Listed below are the elastic constant C44 and longitudinal speed of sound of 16 crystals of space group P-6m2, each of them calculated at the PET-OMat-S level with UPET.

```
crystal        C44 (GPa)  longitudinal speed of sound (km/s)
Ti6CrSiC4           96.0                                8.50
NbCrN2             145.0                                8.10
Cr6AlSiC4          119.5                                7.91
ZrTa4N5            166.7                                6.60
Fe7Si4              45.5                                6.33
Ta2W3CN4            99.9                                5.91
Ta6AlSiC4          175.1                                5.77
MgMn6AlGa2As3       51.4                                5.62
Ni2AsP              54.9                                5.58
LaLuO3              19.2                                4.94
Cr2AsP             118.1                                4.73
ScCdSi              49.1                                4.42
Hf7V                46.8                                3.67
Ba2CuAuAs2          25.8                                3.59
SrCdGe              17.6                                3.59
MgPb3                2.8                                2.28
```

On the whole, crystals with a higher elastic constant C44 also tend to have a higher longitudinal speed of sound, although the tendency is not without exceptions. An exception can be seen in Ta6AlSiC4 compared with Ti6CrSiC4, since Ta6AlSiC4 has a higher elastic constant C44 (175.1 GPa as opposed to 96.0 GPa) but a lower longitudinal speed of sound (5.77 km/s as opposed to 8.50 km/s).